The table lists the formation energy, maximum atomic spin moment and band gap on the k-point mesh of 12 crystals of space group P-1 that contain oxygen, calculated with PBE+U in VASP 6.6.1. Zero stands for any gap under 0.1 eV.

| crystal | formation energy (eV/atom) | max. spin moment of an atom (μB) | gap on the k-point mesh (eV) |
|---|---|---|---|
| Li4MnFe3O8 | -2.004 | 4.27 | 1.30 |
| Li3V2FeO6 | -2.319 | 4.26 | 1.62 |
| VFeCo2O6 | -1.687 | 4.26 | 1.02 |
| Fe2CoBO5 | -1.866 | 4.25 | 1.74 |
| Cs2Fe2As2O9 | -1.879 | 4.19 | 3.10 |
| Y4Mn3ZnO12 | -2.986 | 3.89 | 0.67 |
| BaCr2P4O14 | -2.809 | 2.91 | 3.11 |
| Ca2CoTe3O9 | -2.046 | 2.72 | 2.88 |
| Sr2VSO6 | -2.316 | 1.88 | 0.90 |
| V3Cu2BiO8 | -1.831 | 1.86 | 0.59 |
| Rb4Co2NiO6 | -1.453 | 1.83 | 1.83 |
| Ca2VPdO5 | -2.444 | 1.01 | 0.00 |

The band gap on the k-point mesh does not follow the formation energy in any evident way in this table. For the 4 crystals that contain cobalt, the formation energy averages -1.763 eV/atom, compared with -2.324 eV/atom for all others. For Fe2CoBO5, the formation energy is -1.866 eV/atom and the band gap on the k-point mesh is 1.74 eV. For Cs2Fe2As2O9, these are -1.879 eV/atom and 3.10 eV. The formation energy is nearly the same, the band gap on the k-point mesh clearly is not.